## Distance to the site's neighbours and change in volume per atom of point defects in crystals that contain aluminium

Here are 10 point defects in crystals that contain aluminium, and for each one we've got the distance to the site's neighbours and change in volume per atom, computed with PET-OMat-S using UPET.

```
crystal     crystal structure                      defect  mean distance to neighbours (Å)  change in volume (%)
AlGaO3                   C2/m                     5.56% N                           1.9905                  1.01
Al4GaInN6                P3m1   O-doped, cell of 36 atoms                           2.0334                 −0.12
Al2GaAs2P                  Pm  Ge-doped, cell of 24 atoms                           2.4415                  1.62
AlAs              zinc blende                     3.7% Zn                           2.4707                  0.01
Al2PN                     R3m  Te-doped, cell of 28 atoms                           2.5445                  3.15
Al2Cu                  I4/mcm                      25% Ir                           2.5692                  2.46
Al2In2As3P               Fmm2                      10% Hg                           2.6334                 −0.04
GaAlSb2                   R3m  Ge-doped, cell of 28 atoms                           2.7229                  0.52
AlWMo2                Heusler                      25% Hg                           2.7947                  2.12
Ti4AlSi3               I4/mmm                    8.33% As                           2.8027                  0.79
```

There's no obvious trend connecting distance to the site's neighbours with change in volume per atom in these data.